**Calculated distance to the site's neighbours and change in volume per atom of point defects in crystals that contain phosphorus**

Calculated values of the distance to the site's neighbours and change in volume per atom for 12 point defects in crystals that contain phosphorus are summarized below. The calculations used r2SCAN as implemented in VASP.

| crystal | crystal structure | defect | mean distance to neighbours (Å) | change in volume (%) |
|---|---|---|---|---|
| AlIn3P4 | P-43m | Si-doped, cell of 32 atoms | 2.3093 | -0.1 |
| TaNbP2 | Pmm2 | 25% S | 2.5358 | -0.7 |
| P3N5 | Imm2 | Si-doped, cell of 32 atoms | 1.6945 | 1.0 |
| Au2P3 | C2/m | 16.7% As | 2.3729 | 2.4 |
| RbPb2PBr2 | P-6m2 | 12.5% Se | 3.2501 | -0.4 |
| B5As2P3 | Imm2 | 6.67% S | 2.0193 | 0.0 |
| In4PN3 | P-43m | S-doped, cell of 32 atoms | 2.5085 | 0.1 |
| Li2CuP | P6_3/mmc | Mg-doped, cell of 32 atoms | 2.6940 | 0.6 |
| Ta2Nb2AsP3 | C2 | 16.7% Si | 2.5973 | 0.7 |
| AlGa3PN3 | Cm | 16.7% Zn | 2.1177 | -1.6 |
| AlGa2Sb2P | P3m1 | As-doped, cell of 24 atoms | 2.4783 | -2.1 |
| TaNb2P3 | C2 | 25% Mo | 2.5079 | -1.7 |

No systematic connection between the distance to the site's neighbours and the change in volume per atom is apparent in these results. The 3 crystals that contain aluminium have a mean change in volume per atom of -1.3 %, the others one of 0.2 %.